### Density of states near the Fermi level, volume per atom and formation energy for a set of crystals that contain palladium

Below are calculated density of states near the Fermi level, volume per atom and formation energy for 13 crystals that contain palladium. The calculations used r2SCAN and ran in the unnamed plane-wave code. The mean atomic mass is bookkeeping. It follows from the formula of each crystal.

```
crystal         structure  DOS within 0.2 eV of the Fermi level (states/eV per atom)  volume per atom (Å³)  mean atomic mass (u)  formation energy (eV/atom)
InAuPd2              P3m1                                                       0.44                 17.39                 131.2                       -0.09
CuAg3Pd2Sn2            Pm                                                       0.34                 16.99                 104.7                       -0.15
CuAg2Pd3Sn2          Pmm2                                                       0.35                 16.50                 104.5                       -0.22
Hf3CoPd2Ge3          Amm2                                                       0.55                 16.18                 113.9                       -0.73
PdPtSi              I-4m2                                                       0.40                 15.35                 109.9                       -0.72
PdPtSi       half-Heusler                                                       0.44                 15.34                 109.9                       -0.72
TiPd7               Fm-3m                                                       1.00                 14.87                  99.1                       -0.33
AlPd8              I4/mmm                                                       1.03                 14.70                  97.6                       -0.32
AlPd                P2_13                                                       0.23                 14.40                  66.7                       -0.93
Pd2Ru2SiGe          P-6m2                                                       0.65                 13.88                  85.9                       -0.15
NiPdSi2            P2_1/m                                                       0.30                 13.39                  55.3                       -0.47
Zn2NiPd              Pmmm                                                       0.27                 12.77                  74.0                       -0.40
Pd2B               I4/mcm                                                       0.37                 11.73                  74.5                       -0.09
```

The volume per atom ranges from 11.73 Å³ for Pd2B up to 17.39 Å³ for InAuPd2. As a rule, the mean atomic mass goes up with the volume per atom. It is a tendency, not a law. CuAg2Pd3Sn2 and PdPtSi (half-Heusler) go against the trend. The volume per atom is 16.50 Å³ for CuAg2Pd3Sn2 and 15.34 Å³ for PdPtSi (half-Heusler). But the mean atomic mass is 104.5 u for CuAg2Pd3Sn2 and 109.9 u for PdPtSi (half-Heusler), so it is lower for CuAg2Pd3Sn2.